### Computed density of states near the Fermi level and work function, films with (100) faces

The table below lists the density of states near the Fermi level and work function of 9 films with (100) faces, which I calculated with PBE in VASP.

| crystal | crystal structure | film | DOS within 0.2 eV of the Fermi level (states/eV per atom) | work function (eV) |
|---|---|---|---|---|
| PdPt(100) | C2/m | 13.7 Å | 2.15 | 5.5 |
| TaV(100) | P2_1/m | 11.0 Å | 1.58 | 3.7 |
| Nb2W2Mo(100) | C2/m | 19.7 Å | 0.68 | 4.2 |
| TaPtWSi2Ge(100) | – | 8 Å, Pt at the surface | 0.67 | 4.8 |
| VWSi4(100) | C2/m | 11.8 Å | 0.64 | 4.3 |
| WO2(100) | rutile | 5.0 Å | 0.55 | 6.2 |
| Ge2Sn3(100) | P4/mbm | 4.0 Å | 0.46 | 4.4 |
| MgZn(100) | – | 8 Å, Mg at the surface | 0.41 | 3.5 |
| Al2Cu(100) | C2/m | 13.4 Å | 0.36 | 4.2 |

I see no clear relation between work function and density of states near the Fermi level in this table.